Results for crystals of space group P1 that contain oxygen: lattice parameter c, density and lattice parameter b

The table below lists the lattice parameter c, density and lattice parameter b of 9 crystals of space group P1 that contain oxygen, calculated with r2SCAN+D3(BJ)-ATM in the unnamed plane-wave code. The mean atomic mass is obtained from the composition and does not depend on the calculations.

| crystal | c (Å) | density (g/cm³) | mean atomic mass (u) | b (Å) |
|---|---|---|---|---|
| SiO2 | 7.07 | 2.0 | 20.0 | 7.07 |
| Si3GeO8 | 7.20 | 2.3 | 23.7 | 7.04 |
| TiSi2GeN4O2 | 5.48 | 3.3 | 26.5 | 5.45 |
| SiGeO4 | 7.17 | 2.6 | 27.5 | 7.15 |
| GeO2 | 7.43 | 3.0 | 34.9 | 7.41 |
| Y2TaNbO8 | 5.35 | 6.8 | 48.3 | 5.18 |
| Zr3HfO8 | 5.27 | 7.1 | 48.3 | 5.08 |
| TaNbO5 | 7.22 | 6.6 | 50.6 | 7.14 |
| ZrHf3O8 | 5.25 | 9.4 | 62.9 | 5.06 |

In general, the density is higher where the mean atomic mass is higher, with some exceptions. One departure from the trend concerns TaNbO5 and Zr3HfO8. With a mean atomic mass of 50.6 u, TaNbO5 lies above Zr3HfO8 at 48.3 u, but its density, 6.6 g/cm³, is lower than that of Zr3HfO8, 7.1 g/cm³. The lower density of TaNbO5 compared with Zr3HfO8, despite its heavier atoms, follows from its volume per atom of 12.75 Å³, which exceeds the 11.26 Å³ of Zr3HfO8. The 4 crystals that contain silicon have a mean density of 2.5 g/cm³, compared with 6.6 g/cm³ for the remaining ones. Of the crystals in the table, ZrHf3O8 has the highest density at 9.4 g/cm³, and SiO2 the lowest at 2.0 g/cm³.